### Calculated elastic constant C33 and Poisson's ratio of crystals that contain lead

For 17 crystals that contain lead, we calculated the elastic constant C33 and Poisson's ratio with PBEsol as implemented in the unnamed code.

| crystal | structure | C33 (GPa) | Poisson's ratio |
|---|---|---|---|
| Ti2SnPbO6 | P4/mmm | 319.19 | 0.2853 |
| BaGe2PbO6 | P4/mmm | 280.06 | 0.2237 |
| Ba2ZrPbO6 | P4/mmm | 272.07 | 0.2573 |
| CoPb2 | I4/mcm | 148.67 | 0.3194 |
| CdPbSeS | P4/mmm | 144.68 | 0.2991 |
| Sn2Pb2TeSe2S | P4/mmm | 133.31 | 0.2770 |
| TiSnPb2O6 | P4mm | 126.58 | 0.3084 |
| Si3Ge4Pb | R3m | 116.95 | 0.2860 |
| Th3Pb2 | P4/mbm | 108.77 | 0.2929 |
| GePb | wurtzite | 77.03 | 0.3007 |
| CdPbTeSe | R3m | 75.91 | 0.3260 |
| Ca3La3Pb2 | R-3m | 71.69 | 0.2220 |
| GePb4Te5 | R-3m | 70.71 | 0.2361 |
| Pb2TeSe | R-3m | 69.58 | 0.2571 |
| Pb2ClF3 | R3m | 65.07 | 0.3549 |
| Pb3BPO3 | P6_3/mmc | 44.14 | 0.3000 |
| K4PbP2 | R-3m | 24.06 | 0.2757 |

The elastic constant C33 does not follow the Poisson's ratio in any clear way here. BaGe2PbO6 and Ca3La3Pb2 have nearly the same Poisson's ratio, 0.2237 and 0.2220, but their elastic constant C33 differs clearly, 280.06 GPa against 71.69 GPa.